Table of Poisson's ratio and elastic constant C11 for crystals of space group Pm-3m that contain carbon

Each of the 10 crystals of space group Pm-3m that contain carbon in the table has its Poisson's ratio and elastic constant C11 listed, as calculated with PET-OMat-S in UPET 0.3.1.

```
crystal  Poisson's ratio  C11 (GPa)
HfTa3C4             0.24      623.3
Ta3MoC4             0.27      656.4
Zr3HfC4             0.21      461.5
GaFe3C              0.26      416.2
InFe3C              0.21      288.2
AlFe3C              0.25      449.5
Fe3GeC              0.27      420.8
GaCd3C              0.41       69.3
Ti3CdC              0.22      292.6
Fe3SnC              0.26      380.0
```

The Poisson's ratio shows no steady trend along AlFe3C 0.25, GaFe3C 0.26, InFe3C 0.21, although only one element is replaced, down its group. In this table, the Poisson's ratio and the elastic constant C11 are not related in any clear way.